### Crystals of space group Pm: Poisson's ratio, shear modulus and mean nearest-neighbour distance

The following table reports calculated Poisson's ratio, shear modulus and mean nearest-neighbour distance for 13 crystals of space group Pm. The calculations were made with PET-MAD-S 1.6+D3(BJ), and UPET 0.3.1 was used throughout. The mean atomic mass is not a result of the calculations. It follows directly from the chemical formula.

```
crystal        Poisson's ratio  shear modulus (GPa)  mean nearest-neighbour distance (Å)  mean atomic mass (u)
Sb8Te3Se2S7               0.31                   10                                 2.58                    87
Bi4S4BrCl3                0.29                   12                                 2.71                    96
Bi4S4Br3Cl                0.28                   12                                 2.73                   103
Sb8Se5S7                  0.25                   14                                 2.55                    80
GaIn3TeSe3                0.27                   16                                 2.60                    97
Mg7CdTe2Se2S4             0.34                   18                                 2.51                    51
Ga4In4Se7S                0.26                   18                                 2.50                    83
BiSb3Te2Se4               0.27                   19                                 2.84                   115
W2Mo2Te5S3                0.23                   24                                 2.53                   108
In4AsP3                   0.31                   29                                 2.55                    78
Mo4TeSe2S5                0.21                   33                                 2.45                    69
Al4AsP3                   0.26                   46                                 2.37                    34
Ga4AsP3                   0.24                   48                                 2.36                    56
```

As a rule, the mean nearest-neighbour distance and the shear modulus move in opposite directions in this table, although individual crystals may depart from this. An exception is found in BiSb3Te2Se4 and Sb8Te3Se2S7. The mean nearest-neighbour distance of BiSb3Te2Se4 is larger (2.84 Å against 2.58 Å), but its shear modulus, at 19 GPa, is higher than that of Sb8Te3Se2S7, at 10 GPa. The series Al4AsP3 46 GPa, Ga4AsP3 48 GPa, In4AsP3 29 GPa differs in one element only, taken successively down a group, but the shear modulus does not change monotonically.